I used the unnamed code with HSE06 to calculate the maximum gap near the Fermi level and distance to the site's neighbours of the 10 point defects in crystals that contain silicon in this table.

| crystal | crystal structure | defect | max. gap near the Fermi level (eV) | mean distance to neighbours (Å) |
|---|---|---|---|---|
| BaSi2 | Pnma | Ru-doped, cell of 24 atoms | 0.330 | 2.4410 |
| ZnAg2SiTe4 | I-4 | 20% Sb | 0.512 | 2.8581 |
| Sr3SiO | Imma | Sn-doped, cell of 40 atoms | 0.545 | 3.6150 |
| MgCu2SiSe4 | Pmn2_1 | Sb-doped, cell of 32 atoms | 0.833 | 2.6294 |
| MgSiN2 | Pna2_1 | Ge-doped, cell of 32 atoms | 2.010 | 2.2215 |
| SiN2 | Pa-3 | W-doped, cell of 48 atoms | 2.330 | 2.0333 |
| SiO2 | P3_221 | Re-doped, cell of 27 atoms | 2.696 | 1.8700 |
| HfSiO4 | I4_1/amd | W-doped, cell of 48 atoms | 3.432 | 1.8658 |
| Y2Si2O7 | C2/m | B-doped, cell of 33 atoms | 3.888 | 1.4890 |
| Ca2SiO4 | I4/mmm | 2.78% Se | 5.182 | 2.2139 |

Of all entries, Ca2SiO4 with 2.78% Se comes out with the largest maximum gap near the Fermi level (5.182 eV). The smallest maximum gap near the Fermi level is that of Ru-doped BaSi2, at 0.330 eV. Sorting by distance to the site's neighbours roughly reverses the order by maximum gap near the Fermi level, since larger distances to the site's neighbours tend to come with smaller maximum gaps near the Fermi level.

One pair that does not fit is Sn-doped Sr3SiO (distance to the site's neighbours 3.6150 Å, maximum gap near the Fermi level 0.545 eV) and Ru-doped BaSi2 (distance to the site's neighbours 2.4410 Å, maximum gap near the Fermi level 0.330 eV). The distance to the site's neighbours of Sn-doped Sr3SiO is larger, and still its maximum gap near the Fermi level is larger. For Ge-doped MgSiN2 I get a distance to the site's neighbours of 2.2215 Å and for Ca2SiO4 with 2.78% Se one of 2.2139 Å, so nearly the same. Their maximum gaps near the Fermi level, 2.010 eV and 5.182 eV, are clearly apart.